## Calculated lattice parameter c and volume per atom of crystals of space group Cmmm

In VASP, with PBE+D3, the lattice parameter c and volume per atom were calculated for 6 crystals of space group Cmmm, and the table reports the results. Mean atomic masses in the table follow directly from the formulas and are not results of the calculations.

| crystal | c (Å) | mean atomic mass (u) | volume per atom (Å³) |
|---|---|---|---|
| Mg3ZnS4 | 3.65 | 33.32 | 17.2 |
| Mg3ZnO4 | 3.00 | 25.29 | 9.5 |
| ZnCdO2 | 3.43 | 52.45 | 15.1 |
| MgZnO2 | 3.30 | 30.42 | 12.6 |
| Mg3ZnSe4 | 3.83 | 56.77 | 20.0 |
| InAu | 3.21 | 155.89 | 20.9 |

Where the volume per atom is larger, the mean atomic mass is usually higher too. With a volume per atom of 17.2 Å³, Mg3ZnS4 exceeds ZnCdO2 (15.1 Å³) in this respect, yet the mean atomic mass of Mg3ZnS4, 33.32 u, is lower than that of ZnCdO2, 52.45 u. Down one group of the periodic table, the series Mg3ZnO4 9.5 Å³, Mg3ZnS4 17.2 Å³, Mg3ZnSe4 20.0 Å³ shows a volume per atom that increases at each step. Among these crystals, InAu has the largest volume per atom, at 20.9 Å³, while Mg3ZnO4 has the smallest, at 9.5 Å³. The 3 crystals that contain oxygen have a mean volume per atom of 12.4 Å³, the others one of 19.4 Å³.